### Maximum atomic spin moment and formation energy calculated for crystals of three elements

Using the unnamed code, the maximum atomic spin moment and formation energy of the 8 crystals of three elements collected in this table were computed with PBE. The mean atomic mass is not a calculated result but follows directly from the chemical formula.

```
crystal          max. spin moment of an atom (μB)  formation energy (eV/atom)  mean atomic mass (u)
Zn5CoO6 (Cm)                                2.358                     -1.2778                    40
Nb3Cr2N5 (C2/m)                             2.175                     -0.7407                    45
LaCrSb3 (Pbcm)                              2.530                     -0.4927                   111
FeCoB2 (Pmma)                               0.927                     -0.3655                    34
Mn2PdPt (Pmmm)                              3.713                     -0.3615                   103
TiCo4Ge (P-6m2)                             0.445                     -0.1223                    59
VSi3C4 (P3m1)                               0.386                     -0.1005                    23
Mn3GaP (Pm-3m)                              3.023                      0.2023                    53
```

Comparing the maximum atomic spin moment with the formation energy across the table reveals no systematic trend. With 0.2023 eV/atom, Mn3GaP shows the highest formation energy in the table, while the lowest formation energy, -1.2778 eV/atom, belongs to Zn5CoO6.